**Calculated densities of states near the Fermi level of crystals of space group P3m1**

Calculations with r2SCAN in the unnamed plane-wave code supply the densities of states near the Fermi level of 12 crystals of space group P3m1, and these values make up the table below. The geometries were not optimized anew: they had been relaxed beforehand with r2SCAN+rVV10. The mean atomic mass in the table is not a result of the calculations. It follows directly from the chemical formula. It should be borne in mind that calculations of this kind do not show whether all of these crystals can be made. Some of them exist only on paper.

```
crystal     mean atomic mass (u)  DOS within 0.2 eV of the Fermi level (states/eV per atom)
TiSi2C3                       23                                                       0.35
HfSi2C3                       45                                                       0.28
SiSn3C2                       68                                                       0.26
Ti2TeSe2S                     69                                                       0.32
V2TeSe2S                      70                                                       0.55
WSnS4                         72                                                       0.22
Ge2TeSe2S                     77                                                       0.40
WSnSe4                       103                                                       0.24
Hf2TeSe2S                    112                                                       0.17
HfWSe4                       113                                                       0.27
InGe2SbTe5                   113                                                       0.27
Sn2Te3Se                     117                                                       0.49
```

- The density of states near the Fermi level ranges from 0.17 states/eV per atom for Hf2TeSe2S to 0.55 states/eV per atom for V2TeSe2S.
- No clear tendency links the density of states near the Fermi level with the mean atomic mass in this set of crystals.
- The mean density of states near the Fermi level is 0.24 states/eV per atom among the 3 crystals that contain hafnium and 0.34 states/eV per atom among the rest.